**Crystals that contain aluminium: band gap and effective hole mass**

The table below lists the band gap and effective hole mass of 6 crystals that contain aluminium, all calculated with PBEsol in VASP.

| crystal | structure | band gap (eV) | hole mass (mₑ) |
|---|---|---|---|
| Y2AlGaN4 | I-4 | 2.558 | 1.13 |
| YSc4AlIn2N8 | Pm | 0.831 | 0.45 |
| Al3GaSb4 | Cc | 0.730 | 0.13 |
| Sc2AlInS6 | R3 | 1.321 | 1.12 |
| AlInHgTe2S2 | C2 | 0.728 | 0.24 |
| Al3In5N8 | C2/m | 1.163 | 0.68 |

As a rule, though not always, a crystal with a larger effective hole mass also has a larger band gap. AlInHgTe2S2 and Al3GaSb4 show that the rule can fail. The effective hole mass is larger for AlInHgTe2S2 (0.24 mₑ) than for Al3GaSb4 (0.13 mₑ), whereas the band gap is smaller for AlInHgTe2S2 (0.728 eV) than for Al3GaSb4 (0.730 eV). With PBEsol, calculated band gaps tend to come out smaller than those found in measurements.